Table of crystals that contain bismuth with their computed band gap and formation energy

The table below lists 18 crystals that contain bismuth with their band gap and formation energy. All of these values come from rVV10 calculations run in VASP 6.6.1.

```
crystal             band gap (eV)  formation energy (eV/atom)
GaGe2BiTe5 (P3m1)           0.000                       -0.13
Bi8Se3S (P3m1)              0.000                       -0.18
In3GeBiTe7 (P3m1)           0.000                       -0.20
GeBiTe3 (P-31m)             0.000                       -0.14
AuBiPCl (R3m)               0.000                       -0.12
GaGeBi3Te7 (P3m1)           0.000                       -0.17
Ga2Bi2Te3S3 (Pm)            0.000                       -0.29
GeBiSb3Te7 (P3m1)           0.191                       -0.14
In2Bi2Te3S3 (Pm)            0.296                       -0.35
GeBi3SbTe7 (P3m1)           0.311                       -0.18
GeBiSb3S7 (P3m1)            0.433                       -0.39
SiBiTe3 (R-3)               0.435                       -0.16
SnBiSbS4 (R3m)              0.440                       -0.47
Y2Bi2Te3S3 (Pm)             0.554                       -1.01
ScBiSb2Te6 (Cm)             0.560                       -0.40
GeSnBi2Sb2S8 (R3m)          0.564                       -0.45
InBiS3 (R3m)                0.961                       -0.56
BiSbAs2O8 (Pm)              3.038                       -1.39
```

As a rough pattern, crystals with a larger band gap tend to have a lower formation energy, though not every pair follows it. One pair that breaks the pattern is SiBiTe3 and Ga2Bi2Te3S3. The band gap of SiBiTe3 is 0.435 eV and that of Ga2Bi2Te3S3 is 0.000 eV, yet the formation energy of SiBiTe3, -0.16 eV/atom, is higher than the -0.29 eV/atom of Ga2Bi2Te3S3. If you scan the formation energy column, the top value belongs to AuBiPCl with -0.12 eV/atom and the bottom value to BiSbAs2O8 with -1.39 eV/atom. For Y2Bi2Te3S3 and GeSnBi2Sb2S8 the band gap is almost equal, 0.554 eV versus 0.564 eV. The formation energy is not: -1.01 eV/atom versus -0.45 eV/atom.